# Films with (11-20) faces that contain silicon: band gap, ionisation energy and electron affinity

For this report, 11 films with (11-20) faces that contain silicon were studied. Their band gap, ionisation energy and electron affinity, as calculated with LDA in GPAW, are shown in the table.

```
crystal           crystal structure             film  band gap (eV)  ionisation energy (eV)  electron affinity (eV)
SiGe2Sn(11-20)                 P3m1  4.1 Å, H-capped          2.480                     5.6                   3.098
In2SiS(11-20)                   R3m            4.3 Å          1.323                     5.4                   4.037
Si(11-20)                  P6_3/mmc  5.7 Å, H-capped          2.036                     5.3                   3.300
Si2Ge3Sn(11-20)                P3m1  4.0 Å, H-capped          2.045                     5.0                   2.929
Si2Ge5C(11-20)                 P3m1            3.8 Å          0.445                     5.0                   4.514
Si3Ge(11-20)                   P3m1  7.7 Å, H-capped          1.545                     4.9                   3.403
Si2GeSnC2(11-20)               P3m1            3.5 Å          0.586                     4.9                   4.329
SiGeSn2(11-20)                  R3m  6.3 Å, H-capped          1.026                     4.8                   3.824
SiGe3(11-20)                    R3m  9.8 Å, H-capped          0.871                     4.5                   3.656
HfSiC2(11-20)                  P3m1            5.0 Å          0.450                     3.9                   3.485
Y2Ni2SiTe(11-20)                R3m            8.6 Å          0.176                     3.5                   3.308
```

The ionisation energy ranges from 3.5 eV for Y2Ni2SiTe(11-20) up to 5.6 eV for SiGe2Sn(11-20). Crystals with a higher ionisation energy mostly have a larger band gap as well, although this is a tendency and not a strict rule. An exception is Si2Ge5C(11-20): its ionisation energy is higher than that of SiGeSn2(11-20) (5.0 eV against 4.8 eV), yet its band gap is smaller (0.445 eV against 1.026 eV).